Distance to the site's neighbours and gap between filled and empty levels for a set of carbon-doped crystals

The table below lists the distance to the site's neighbours and gap between filled and empty levels of 6 carbon-doped crystals, as calculated with rev-vdW-DF2 in VASP 6.6.1.

| crystal | crystal structure | defect | mean distance to neighbours (Å) | gap between filled and empty levels (eV) |
|---|---|---|---|---|
| Al2PN | R3m | C-doped, cell of 28 atoms | 2.0137 | 0.00 |
| BN | Fmm2 | C-doped, +0.75% biaxial strain in the (010) plane, cell of 24 atoms | 1.5151 | 0.13 |
| BAs | P6_3/mmc | C-doped, cell of 48 atoms | 1.5577 | 0.00 |
| BP | P6_3/mmc | C-doped, cell of 36 atoms | 1.5713 | 0.00 |
| WS2 | P6_3/mmc | C-doped, cell of 24 atoms | 2.0345 | 0.18 |
| AlBN2 | Cm | C-doped, cell of 32 atoms | 1.5432 | 0.55 |

For the crystals listed here, the distance to the site's neighbours cannot be predicted from the gap between filled and empty levels in any clear way.